Calculated band gaps for crystals that contain arsenic

Using SIESTA with PW91, the band gaps were calculated for 6 crystals that contain arsenic. The table below shows what came out. The atomic positions and cell shapes come from an earlier relaxation with r2SCAN. The mean atomic mass is given for reference. It follows from the formula and is not something the calculations produce.

| crystal | structure | band gap (eV) | mean atomic mass (u) |
|---|---|---|---|
| LaRhAs | I4_1md | 0.000 | 105.58 |
| Ga7Sb6As | R3m | 0.000 | 92.40 |
| Hf3Si3As8 | Imm2 | 0.000 | 87.08 |
| AlGa3SbAsP2 | Pm | 0.347 | 61.85 |
| AlGa3As2P2 | Cm | 1.131 | 55.99 |
| Sr6Li2SbAsO12 | R-3 | 3.137 | 42.19 |

There is a tendency in the table: where the band gap is larger, the mean atomic mass is usually lower. It is a tendency, not a strict law, so some crystals may not follow it.